# Crystals of space group I4/mmm: heat capacity at 300 K and elastic constant C13

For 8 crystals of space group I4/mmm, we calculated the heat capacity at 300 K and elastic constant C13. The calculations used PBEsol and were carried out in VASP.

```
crystal   isobaric heat capacity at 300 K (J/(K·mol of atoms))  C13 (GPa)
SrRu2As2                                                  24.0      58.77
BaZn2Si2                                                  23.9      47.19
BaRu2As2                                                  23.9      58.86
CaRu2As2                                                  23.8      65.27
LuNi2Si2                                                  22.8     122.19
LuOs2Si2                                                  22.6     150.88
HfCo2Si2                                                  21.8     142.40
Sc3InN4                                                   19.9     122.19
```

At the top of the heat capacity at 300 K scale sits SrRu2As2, with 24.0 J/(K·mol of atoms). At the bottom sits Sc3InN4, with 19.9 J/(K·mol of atoms). The elastic constant C13 and the heat capacity at 300 K mostly pull in opposite directions. A higher elastic constant C13 usually comes with a lower heat capacity at 300 K. LuOs2Si2 and Sc3InN4 go against this tendency. LuOs2Si2 has the higher elastic constant C13, 150.88 GPa against 122.19 GPa. Yet its heat capacity at 300 K is higher, 22.6 J/(K·mol of atoms) against 19.9 J/(K·mol of atoms). Moving one element down its group yields the series CaRu2As2 23.8 J/(K·mol of atoms), SrRu2As2 24.0 J/(K·mol of atoms), BaRu2As2 23.9 J/(K·mol of atoms). The heat capacity at 300 K changes direction somewhere along it.